The table below lists the net spin moment per atom outside the frozen 4f shells and formation energy of 9 crystals of space group P6_3/mcm, as calculated with PBE in VASP 6.6.1.

| crystal | net moment per atom, without frozen 4f (μB) | formation energy (eV/atom) |
|---|---|---|
| Sm3Dy2Mn3C | 1.05 | 0.20 |
| Er5Co3B | 0.15 | −0.03 |
| Ho5CoPb3 | 0.01 | −0.47 |
| Er5NiPb3 | 0.00 | −0.52 |
| Tb5NiPb3 | 0.00 | −0.53 |
| Ho5NiPb3 | 0.00 | −0.52 |
| Ho5NiAg3 | 0.00 | −0.27 |
| Tm5NiPb3 | 0.00 | −0.50 |
| La3Dy2CoPb3 | 0.00 | −0.47 |

The table showed a tendency for the formation energy to be higher in crystals where the net spin moment per atom outside the frozen 4f shells was larger. This tendency did not hold for Ho5CoPb3 and Ho5NiAg3. Although Ho5CoPb3 had the larger net spin moment per atom outside the frozen 4f shells (0.01 μB against 0.00 μB), its formation energy of −0.47 eV/atom was lower than the −0.27 eV/atom of Ho5NiAg3. No crystal in the table exceeded Sm3Dy2Mn3C in formation energy (0.20 eV/atom), and none fell below Tb5NiPb3 (−0.53 eV/atom).